**Point defects in crystals that contain silicon and their maximum shift of a host atom, outward shift of the neighbours and defect formation energy**

For 15 point defects in crystals that contain silicon, maximum shift of a host atom, outward shift of the neighbours and defect formation energy were calculated with MACE at the MACE-MPA-0 level, and the results are collected below.

\begin{tabular}{lrrrrr}
\hline
crystal & crystal structure & defect & max. shift of a host atom (Å) & mean outward shift of neighbours (Å) & defect formation energy (eV) \\
\hline
SiO2 & Imma & O vacancy (site 2 of 3), cell of 35 atoms & 0.32 & -0.31 & 6.00 \\
HfSiGeSnO8 & I-4m2 & O vacancy (3-fold site), cell of 23 atoms & 0.43 & -0.39 & 3.63 \\
Si5PbC6 & P3m1 & Si-on-C antisite (site 2 of 6), cell of 36 atoms & 0.37 & 0.31 & 2.98 \\
LuMnCoSi2 & I-4m2 & Lu-on-Co antisite, cell of 25 atoms & 0.29 & 0.29 & 2.98 \\
Si13Ge & R3m & Si vacancy (site 2 of 13), cell of 41 atoms & 0.43 & -0.28 & 2.68 \\
Ta3NbSiC3 & Immm & Ta vacancy (next to 5 C and 1 Si), cell of 31 atoms & 2.51 & -0.49 & 2.01 \\
SiGe7 & Pmm2 & Ge vacancy (site 2 of 5), cell of 31 atoms & 0.37 & -0.37 & 1.82 \\
Mn3Si & Fm-3m & Mn vacancy (next to 8 Mn), cell of 31 atoms & 0.02 & -0.01 & 1.55 \\
ThTc2Si2 & I4/mmm & Si-on-Tc antisite, +1.6\% biaxial strain in the (001) plane, cell of 25 atoms & 0.15 & 0.13 & 0.65 \\
CoNiSi4 & P4/mmm & Co-on-Si antisite, cell of 24 atoms & 0.09 & -0.03 & 0.61 \\
TaSiC2 & P3m1 & Si-on-Ta antisite (site 1 of 3), cell of 36 atoms & 0.23 & -0.21 & 0.33 \\
SiGe3 & P-4m2 & Ge-on-Si antisite, cell of 32 atoms & 0.05 & 0.05 & 0.01 \\
Si5Ge4Sn & Imm2 & Si-on-Sn antisite, cell of 50 atoms & 0.20 & -0.19 & -0.25 \\
SiSn3C4 & P-43m & Si-on-Sn antisite, cell of 32 atoms & 0.22 & -0.22 & -1.38 \\
Si3GeC2 & C2 & C-on-Ge antisite, cell of 36 atoms & 0.41 & -0.35 & -1.47 \\
\hline
\end{tabular}

In general, the maximum shift of a host atom is smaller where the outward shift of the neighbours is larger, with some exceptions. Against this trend, the Si-on-C antisite in Si5PbC6 has a larger outward shift of the neighbours than the Si-on-Sn antisite in Si5Ge4Sn (0.31 Å and −0.19 Å), but its maximum shift of a host atom of 0.37 Å is larger than the 0.20 Å of the Si-on-Sn antisite in Si5Ge4Sn. Another exception concerns the Lu-on-Co antisite in LuMnCoSi2 and the Co-on-Si antisite in CoNiSi4. With 0.29 Å against −0.03 Å, the Lu-on-Co antisite in LuMnCoSi2 has the larger outward shift of the neighbours of the two, but its maximum shift of a host atom (0.29 Å) is larger than that of the Co-on-Si antisite in CoNiSi4 (0.09 Å). Ranked by outward shift of the neighbours, the Si-on-C antisite in Si5PbC6 stands at the top with 0.31 Å and the Ta vacancy in Ta3NbSiC3 at the bottom with −0.49 Å.